### Computed transverse speed of sound and linear thermal expansion coefficient at 300 K of crystals that contain antimony

For 8 crystals that contain antimony we computed the transverse speed of sound and linear thermal expansion coefficient at 300 K at the PBEsol level in VASP. The results are given in the following table.

| crystal | structure | transverse speed of sound (km/s) | linear thermal expansion at 300 K (×10⁻⁶/K) |
|---|---|---|---|
| Cs2AgSbCl6 | Fm-3m | 1.6 | 27.9 |
| KZnSb | P4/nmm | 1.7 | 24.9 |
| K3NaMg4Sb4 | I4mm | 2.1 | 22.4 |
| Ga2InSb3 | Imm2 | 2.2 | 6.2 |
| AlGa2Sb3 | I-4m2 | 2.4 | 5.7 |
| BaSrMg4Sb4 | C2/m | 2.4 | 13.8 |
| Nb3VFe4Sb4 | P-43m | 3.0 | 6.8 |
| AlGa2SbP2 | I-4m2 | 3.1 | 4.8 |

The highest transverse speed of sound in the table belongs to AlGa2SbP2 (3.1 km/s), and the lowest to Cs2AgSbCl6 (1.6 km/s). The transverse speed of sound and the linear thermal expansion coefficient at 300 K mostly move in opposite directions here. A crystal with a higher transverse speed of sound usually has a smaller linear thermal expansion coefficient at 300 K. One exception is BaSrMg4Sb4 compared with Ga2InSb3: BaSrMg4Sb4 has the higher transverse speed of sound of the two (2.4 km/s against 2.2 km/s), yet its linear thermal expansion coefficient at 300 K is larger (13.8 ×10⁻⁶/K against 6.2 ×10⁻⁶/K).